Calculations with HSE06@PBE, run in GPAW, supply the minimum direct gaps of the 10 crystals that contain zinc in the table. We take the geometries from an earlier relaxation with PBEsol. The mean atomic mass does not come from the calculations but follows directly from the formula.

```
crystal      structure  minimum direct gap (eV)  mean atomic mass (u)
ZnAg2SnS4          I-4                    1.512                    66
ZnAl4SnO8         C2/m                    2.341                    30
NaZnP           P4/nmm                    1.715                    40
Zn2InAgTe4       I-42m                    1.415                   108
MgZn2Te2Se       I-4m2                    2.311                    82
Zn7HgTe2Se6       Amm2                    1.622                    87
Mg2ZnCdO4         P4mm                    3.699                    36
ZnCdSe2            R3m                    1.593                    84
CdZnS2             R3m                    2.370                    60
MgZnCdO3            Cm                    2.439                    42
```

On the whole, the mean atomic mass falls as the minimum direct gap rises: where the minimum direct gap is larger, the mean atomic mass is mostly lower. Compare Zn7HgTe2Se6 with ZnAg2SnS4: the minimum direct gap of Zn7HgTe2Se6, 1.622 eV, exceeds that of ZnAg2SnS4, 1.512 eV, yet the mean atomic mass of Zn7HgTe2Se6, 87 u, is higher than the 66 u of ZnAg2SnS4. A mean minimum direct gap of 2.826 eV characterizes the 3 crystals that contain oxygen, while the remaining crystals average 1.791 eV.